## Calculated ionisation energy, surface energy, electron affinity and minimum direct gap for films with (100) faces that contain tellurium

Below are the ionisation energy, surface energy, electron affinity and minimum direct gap of 14 films with (100) faces that contain tellurium. We calculated them with PBEsol, using VASP 6.6.1.

| crystal | crystal structure | film | ionisation energy (eV) | surface energy (J/m²) | electron affinity (eV) | minimum direct gap (eV) |
|---|---|---|---|---|---|---|
| Zn6TeSe3S2(100) | C2 | 6.0 Å | 5.4 | 0.48 | 3.76 | 1.65 |
| Pb5TeSe2S2(100) | I4mm | 6.5 Å | 4.5 | 0.46 | 4.08 | 0.69 |
| Pb5TeSe4(100) | C2/m | 12.6 Å | 4.6 | 0.44 | 3.97 | 0.65 |
| Zn5TeSe2S2(100) | Imm2 | 8.0 Å | 5.2 | 0.39 | 3.73 | 1.51 |
| Cd5Te3Se2(100) | I-4m2 | 6.7 Å | 5.3 | 0.31 | 4.04 | 1.24 |
| KAgTe(100) | P4/nmm | 9.4 Å | 3.5 | 0.30 | 2.64 | 0.90 |
| Cd3TeSeS(100) | Imm2 | 4.4 Å | 5.4 | 0.28 | 3.73 | 1.63 |
| Ag2SnTe3(100) | Imm2 | 4.6 Å | 4.8 | 0.27 | 4.18 | 0.65 |
| SnPb2TeSe2(100) | Immm | 4.3 Å | 4.1 | 0.24 | 3.57 | 0.60 |
| BaTe3(100) | P-42_1m | 7.9 Å | 5.2 | 0.24 | 4.15 | 1.05 |
| MgHg2Te3(100) | I-4m2 | 9.2 Å | 5.2 | 0.23 | 4.18 | 1.01 |
| CdAg2SiTe4(100) | I-42m | 6.3 Å | 5.1 | 0.23 | 3.66 | 1.51 |
| ZnHg2Te2Se(100) | Imm2 | 4.4 Å | 5.1 | 0.18 | 3.86 | 1.24 |
| Hg3Te2Se(100) | I-4m2 | 4.5 Å | 5.1 | 0.15 | 4.06 | 1.00 |

Compare the ionisation energy with the minimum direct gap. In most cases the crystal whose ionisation energy is higher also has the larger minimum direct gap. BaTe3(100) is an exception. Its ionisation energy is higher than that of CdAg2SiTe4(100) (5.2 eV against 5.1 eV). Yet its minimum direct gap is smaller: 1.05 eV against 1.51 eV. Of all the crystals here, Zn6TeSe3S2(100) has the largest minimum direct gap: 1.65 eV. At the other end sits SnPb2TeSe2(100), with 0.60 eV.